We take 11 oxygen interstitials and compare their maximum shift of a host atom and defect formation energy, calculated with SevenNet-l3i5+D3(BJ) using SevenNet 0.13.0.

```json
[
  {"crystal": "AlGaO3", "crystal structure": "R3", "defect": "O interstitial, cell of 41 atoms", "max. shift of a host atom (Å)": 1.12, "defect formation energy (eV)": 2.21},
  {"crystal": "Se", "crystal structure": "P3_121", "defect": "O interstitial, −0.8% biaxial strain in the (0001) plane, cell of 28 atoms", "max. shift of a host atom (Å)": 0.55, "defect formation energy (eV)": -0.12},
  {"crystal": "SnSiO4", "crystal structure": "C222_1", "defect": "O interstitial, cell of 25 atoms", "max. shift of a host atom (Å)": 1.03, "defect formation energy (eV)": 1.45},
  {"crystal": "BaCuB2O5", "crystal structure": "C2", "defect": "O interstitial, cell of 28 atoms", "max. shift of a host atom (Å)": 0.43, "defect formation energy (eV)": 0.53},
  {"crystal": "NaLiTaNbO6", "crystal structure": "R3", "defect": "O interstitial, cell of 41 atoms", "max. shift of a host atom (Å)": 0.63, "defect formation energy (eV)": 1.48},
  {"crystal": "MgZnCdO3", "crystal structure": "P2_1/m", "defect": "O interstitial, cell of 25 atoms", "max. shift of a host atom (Å)": 0.68, "defect formation energy (eV)": 1.71},
  {"crystal": "HfSiC2", "crystal structure": "Cmc2_1", "defect": "O interstitial, +1.5% biaxial strain in the (10-10) plane, cell of 33 atoms", "max. shift of a host atom (Å)": 0.57, "defect formation energy (eV)": -2.37},
  {"crystal": "NbBO4", "crystal structure": "I4_1/amd", "defect": "O interstitial, cell of 37 atoms", "max. shift of a host atom (Å)": 0.78, "defect formation energy (eV)": 2.65},
  {"crystal": "InAlN2", "crystal structure": "I-42d", "defect": "O interstitial, cell of 33 atoms", "max. shift of a host atom (Å)": 0.63, "defect formation energy (eV)": 1.02},
  {"crystal": "Al2AsPO8", "crystal structure": "P222", "defect": "O interstitial, cell of 25 atoms", "max. shift of a host atom (Å)": 1.09, "defect formation energy (eV)": 1.05},
  {"crystal": "Al2SbAs", "crystal structure": "R3m", "defect": "O interstitial, cell of 29 atoms", "max. shift of a host atom (Å)": 0.55, "defect formation energy (eV)": -2.41}
]
```

On the whole, the crystals with a larger maximum shift of a host atom are also the ones with a higher defect formation energy. Take the O interstitial in Al2AsPO8 and the O interstitial in MgZnCdO3: the maximum shift of a host atom is larger for the O interstitial in Al2AsPO8 (1.09 Å against 0.68 Å), but the defect formation energy is lower (1.05 eV against 1.71 eV). The defects are neutral, and their energies refer to atoms exchanged with the pure elements.